### Point defects in crystals that contain aluminium compared by maximum shift of a host atom and outward shift of the neighbours

Using SevenNet 0.13.0 with SevenNet-0, we computed the maximum shift of a host atom and outward shift of the neighbours of 6 point defects in crystals that contain aluminium. The table summarizes the results.

```
crystal    crystal structure                                     defect  max. shift of a host atom (Å)  mean outward shift of neighbours (Å)
Sc2AlGaO6                 R3               Al vacancy, cell of 39 atoms                            0.3                                  0.24
Al2NiO4               spinel               Al vacancy, cell of 27 atoms                            0.3                                  0.21
TaNbAl2O8                 Cm  O vacancy (site 4 of 8), cell of 35 atoms                            0.2                                  0.16
Al4CuPt                 I422               Al vacancy, cell of 23 atoms                            0.2                                 -0.02
Y2ScAlN4                P2/m  Y vacancy (site 1 of 2), cell of 31 atoms                            0.1                                  0.09
Al5Ga3Au4              P-43m        Ga-on-Au antisite, cell of 24 atoms                            0.1                                  0.04
```

Broadly, a larger maximum shift of a host atom goes with a larger outward shift of the neighbours in this set. Compare the Al vacancy in Al4CuPt and the Y vacancy in Y2ScAlN4: the Al vacancy in Al4CuPt has the larger maximum shift of a host atom, 0.2 Å against 0.1 Å, yet its outward shift of the neighbours of -0.02 Å is smaller than the 0.09 Å found for the Y vacancy in Y2ScAlN4. The 3 crystals that contain oxygen have a mean outward shift of the neighbours of 0.20 Å, the others 0.04 Å.